**Calculated density and volume per atom for crystals of space group P4/mmm**

Below are 8 crystals of space group P4/mmm with their density and volume per atom, all computed at the PBEsol level using VASP.

```
crystal     density (g/cm³)  volume per atom (Å³)
Ta4CoRu              13.672                 17.89
La2TiPbO6             7.382                 14.15
ZrHfCo4Si4            7.858                 13.06
NiCu5                 9.338                 11.16
CsKSn2I6              4.182                 46.49
ScAlIn2               6.183                 20.25
SrAg                  5.712                 28.42
Sr2HfPbO6             7.588                 14.38
```

In this set, the density is highest for Ta4CoRu (13.672 g/cm³) and lowest for CsKSn2I6 (4.182 g/cm³). Across the table, volume per atom and density mostly move in opposite directions, a larger volume per atom usually meaning a lower density. Despite a volume per atom of 17.89 Å³, larger than the 14.15 Å³ of La2TiPbO6, Ta4CoRu has a density of 13.672 g/cm³, which is higher than the 7.382 g/cm³ of La2TiPbO6. Despite a larger volume per atom, Ta4CoRu is denser than La2TiPbO6. Its atoms weigh 147.30 u on average, against 62.89 u, and that accounts for the difference.